### Computed substitution energy, distance to the site's neighbours, change in volume per atom and density of states near the Fermi level for a set of point defects in crystals that contain niobium

In this example, 9 point defects in crystals that contain niobium are compared. Their substitution energy, distance to the site's neighbours, change in volume per atom and density of states near the Fermi level were calculated with r2SCAN, using the unnamed code.

```
crystal    crystal structure                                                             defect  substitution energy (eV)  mean distance to neighbours (Å)  change in volume (%)  DOS within 0.4 eV of the Fermi level (states/eV per atom)
Ta3Nb2C5                R-3m                                         Ti-doped, cell of 40 atoms                     -0.98                           2.2182                  -0.4                                                      0.317
Nb2C               CdI2 type  P-doped, −1% biaxial strain in the (0001) plane, cell of 27 atoms                      1.73                           2.3116                   1.2                                                      0.404
Nb2WSi3C6               P3m1                                         As-doped, cell of 48 atoms                      2.13                           2.2296                   2.8                                                      0.275
NbN                NiAs type                                         Al-doped, cell of 36 atoms                      2.08                           2.1636                  -0.8                                                      0.240
HfTaNb4N6               Amm2                                          C-doped, cell of 24 atoms                      1.24                           2.2150                   0.4                                                      0.294
NbCr2            cubic Laves                                         Sb-doped, cell of 24 atoms                     -0.32                           2.6142                   2.6                                                      0.924
HfNb3C2N2              P-6m2                                          S-doped, cell of 32 atoms                      2.53                           2.4178                   3.1                                                      0.362
Ta2Nb3C5                R-3m                                          W-doped, cell of 40 atoms                      1.86                           2.2189                  -0.4                                                      0.337
Nb5C2N3                   Cm                                         Ti-doped, cell of 30 atoms                      0.00                           2.2329                  -0.5                                                      0.470
```

When the crystals are compared in pairs, the one with the larger distance to the site's neighbours usually also has the higher density of states near the Fermi level. Not all crystals follow the trend, as As-doped Nb2WSi3C6 and Ti-doped Ta3Nb2C5 show. The distance to the site's neighbours is larger for As-doped Nb2WSi3C6 (2.2296 Å versus 2.2182 Å), but the density of states near the Fermi level of As-doped Nb2WSi3C6, 0.275 states/eV per atom, is lower than that of Ti-doped Ta3Nb2C5, 0.317 states/eV per atom. The lowest density of states near the Fermi level in this set, 0.240 states/eV per atom, belongs to Al-doped NbN, and the highest density of states near the Fermi level, 0.924 states/eV per atom, belongs to Sb-doped NbCr2.